## Elastic constant C12, elastic constant C13, Poisson's ratio and elastic constant C33 of crystals of two elements

Here we turn to 8 crystals of two elements, whose elastic constant C12, elastic constant C13, Poisson's ratio and elastic constant C33 were calculated with BLYP. All calculations were made in VASP, and the table below sets out the results.

| crystal | structure | C12 (GPa) | C13 (GPa) | Poisson's ratio | C33 (GPa) |
|---|---|---|---|---|---|
| MoB2 | P6/mmm | 119 | 181 | 0.27 | 376.36 |
| AlSb | wurtzite | 25 | 16 | 0.22 | 96.03 |
| InP | wurtzite | 32 | 21 | 0.25 | 103.65 |
| GaP | wurtzite | 36 | 21 | 0.20 | 154.97 |
| AlP | wurtzite | 47 | 31 | 0.23 | 164.94 |
| BP | wurtzite | 46 | 15 | 0.10 | 420.04 |
| TiAl | P4/mmm | 62 | 76 | 0.26 | 154.78 |
| WB2 | P6/mmm | 149 | 205 | 0.30 | 352.73 |

Of all the crystals in the table, WB2 has the highest Poisson's ratio, 0.30, and BP the lowest, 0.10. As a broad tendency, the crystals with the higher elastic constant C13 are also those with the higher Poisson's ratio, but the tendency admits exceptions.

Exceptions exist, and GaP and AlSb provide one. Although GaP has the higher elastic constant C13 of the two, 21 GPa against 16 GPa, its Poisson's ratio of 0.20 is lower than that of AlSb, 0.22. Averaged over the 4 crystals that contain phosphorus, the Poisson's ratio comes to 0.20, compared with 0.26 for the rest. Along the series BP 0.10, AlP 0.23, GaP 0.20, InP 0.25, in which a single element moves down its group, the Poisson's ratio does not change monotonically.